Calculations with PBEsol in GPAW 26.7.0 supplied the mean nearest-neighbour distance, surface energy, electron affinity and band gap shown below for 7 films that contain arsenic.

| crystal | crystal structure | film | mean nearest-neighbour distance (Å) | surface energy (J/m²) | electron affinity (eV) | band gap (eV) |
|---|---|---|---|---|---|---|
| Zr4As4C(100) | I4/mmm | 9.3 Å | 2.45 | 0.672 | 4.2 | 0.281 |
| BAs(110) | zinc blende | 8.4 Å | 2.03 | 1.706 | 4.8 | 0.355 |
| Li2AlAuAs2(11-20) | R3m | 8.5 Å | 2.50 | 0.392 | 3.5 | 0.551 |
| AlAs(11-20) | wurtzite | 6.0 Å | 2.44 | 0.786 | 4.5 | 0.932 |
| GaInAs2(11-20) | R3m | 8.3 Å | 2.50 | 0.559 | 4.0 | 1.030 |
| LiBeAs(100) | P4/nmm | 11.2 Å | 2.38 | 0.696 | 3.0 | 1.156 |
| CaLiGaAs2(11-20) | P3m1 | 4.2 Å | 2.51 | 0.604 | 3.0 | 1.400 |

The electron affinity and the band gap broadly move in opposite directions: where the former is larger, the latter is usually smaller. The tendency does not hold for BAs(110) and Zr4As4C(100). With an electron affinity of 4.8 eV, BAs(110) exceeds Zr4As4C(100) (4.2 eV), while its band gap of 0.355 eV is larger than the 0.281 eV of Zr4As4C(100). The band gap ranges from 0.281 eV for Zr4As4C(100) to 1.400 eV for CaLiGaAs2(11-20).